## Formation energy and mean nearest-neighbour distance of crystals of space group P4/mmm

For 18 crystals of space group P4/mmm, we calculated the formation energy and mean nearest-neighbour distance. The calculations used MACE-MPA-0 and were carried out in MACE 0.3.16.

| crystal | formation energy (eV/atom) | mean nearest-neighbour distance (Å) |
|---|---|---|
| ZnGa2GeO6 | -0.91 | 2.00 |
| Hf3TiO8 | -3.46 | 2.16 |
| NbInPb2O6 | -1.84 | 2.19 |
| Ca2CuSbO4 | -1.83 | 2.19 |
| HfNbSn2O6 | -2.27 | 2.22 |
| Ba2NbSbO6 | -2.54 | 2.25 |
| CaCd2PbO4 | -1.40 | 2.32 |
| FeSi2 | -0.39 | 2.35 |
| Sr2LaBiO6 | -2.29 | 2.36 |
| Mn2FeNi | 0.03 | 2.49 |
| AlCoCu2 | -0.01 | 2.50 |
| Al2CoRh | -0.83 | 2.52 |
| Al2CoIr | -0.77 | 2.52 |
| WMoSi4 | -0.44 | 2.61 |
| Al5NiW2 | -0.14 | 2.64 |
| Fe2PdPt | -0.14 | 2.70 |
| CuPbSe2 | -0.08 | 2.85 |
| NaLi2TlTe3 | -0.56 | 2.99 |

Crystals with a higher formation energy tend to have a larger mean nearest-neighbour distance as well. The tendency does not hold for Mn2FeNi and NaLi2TlTe3. Of the two, Mn2FeNi has the higher formation energy, at 0.03 eV/atom compared with -0.56 eV/atom. But its mean nearest-neighbour distance of 2.49 Å is smaller than the 2.99 Å of NaLi2TlTe3.

The mean formation energy comes to -2.07 eV/atom for the 8 crystals that contain oxygen. It comes to -0.33 eV/atom for all the others. The formation energy spans a range from -3.46 eV/atom for Hf3TiO8 to 0.03 eV/atom for Mn2FeNi.